Comparison of crystals of space group I4/mcm by density and lattice parameter a

We calculate density and lattice parameter a for 14 crystals of space group I4/mcm with vdW-DF-C09, using SIESTA, and list them below. Mean atomic masses come from the chemical formulas, not from the calculations.

```
crystal  density (g/cm³)  mean atomic mass (u)  a (Å)
TlSe               8.404                   142   7.96
In2Cu              8.315                    98   6.64
SrHfO3             7.717                    63   5.71
InTe               6.376                   121   8.39
CdTiO3             6.296                    42   5.35
InSe               5.898                    97   7.99
AlInTe2            5.589                    99   8.35
SrZrO3             5.452                    45   5.75
TiZnO3             5.182                    32   5.29
Al2Cu              4.406                    39   6.04
CaTiO3             4.071                    27   5.34
KNiF3              4.032                    31   5.64
KFeF3              3.739                    30   5.76
KCrF3              3.551                    30   5.81
```

Of all entries, TiZnO3 shows the smallest lattice parameter a, 5.29 Å, and InTe the largest lattice parameter a, 8.39 Å. Sorting by mean atomic mass roughly sorts by lattice parameter a too: the higher the mean atomic mass, the larger the lattice parameter a, on the whole. Exceptions exist, among them CdTiO3 and KCrF3. The mean atomic mass of CdTiO3 is higher (42 u versus 30 u), while its lattice parameter a is smaller (5.35 Å versus 5.81 Å). Of the crystals listed, 4 contain indium. Their mean lattice parameter a is 7.84 Å, that of the others 5.87 Å. With almost equal mean atomic masses (98 u and 97 u), In2Cu and InSe still differ clearly in lattice parameter a: 6.64 Å against 7.99 Å.